## Crystals of space group P-4m2: band gap and effective hole mass

I run LDA calculations in FLEUR for 7 crystals of space group P-4m2, and the table shows the resulting band gap and effective hole mass. For the structures, I rely on relaxations done with PBE before the present calculations.

| crystal | band gap (eV) | hole mass (mₑ) |
|---|---|---|
| HfSnO4 | 1.645 | 1.8 |
| MgZnTe2 | 1.270 | 0.3 |
| GaAlAs2 | 0.649 | 0.1 |
| ScAlN2 | 2.050 | 1.8 |
| GaBAs2 | 0.329 | 0.1 |
| Zn2TeS | 0.686 | 0.2 |
| Al2SbAs | 0.582 | 0.2 |

On the whole, the band gap rises with the effective hole mass: where the effective hole mass is larger, the band gap tends to be larger too. Al2SbAs and GaAlAs2 go against this: Al2SbAs has the larger effective hole mass (0.2 mₑ against 0.1 mₑ), yet its band gap is smaller, 0.582 eV against 0.649 eV. Averaged over the crystals that contain arsenic, 3 in all, the band gap is 0.520 eV. For the rest it is 1.413 eV.